The table below lists estimated Vickers hardness, longitudinal speed of sound and Poisson's ratio for 8 crystals of space group P-43m, all calculated with PET-OMat-S in UPET.

| crystal | estimated Vickers hardness (GPa) | longitudinal speed of sound (km/s) | Poisson's ratio |
|---|---|---|---|
| B4PN3 | 37.7 | 13.70 | 0.1572 |
| AlB3As4 | 11.3 | 6.69 | 0.2098 |
| Si7Sn | 7.7 | 7.01 | 0.2334 |
| Al4AsP3 | 6.8 | 7.22 | 0.2602 |
| SiGe7 | 6.8 | 4.98 | 0.1927 |
| Ga4SbAs3 | 5.3 | 4.44 | 0.2332 |
| AlIn3P4 | 5.2 | 5.17 | 0.2762 |
| In4Sb3As | 2.8 | 3.39 | 0.2845 |

Of all crystals in the table, B4PN3 has the highest longitudinal speed of sound (13.70 km/s) and In4Sb3As the lowest longitudinal speed of sound (3.39 km/s). Roughly speaking, longitudinal speed of sound follows estimated Vickers hardness: a higher estimated Vickers hardness mostly goes with a higher longitudinal speed of sound. Compare AlB3As4 with Al4AsP3: estimated Vickers hardness is 11.3 GPa and 6.8 GPa, longitudinal speed of sound is 6.69 km/s and 7.22 km/s. So AlB3As4 has the higher estimated Vickers hardness but the lower longitudinal speed of sound. On average, the longitudinal speed of sound is 8.70 km/s for the 3 crystals that contain phosphorus and 5.30 km/s for the others.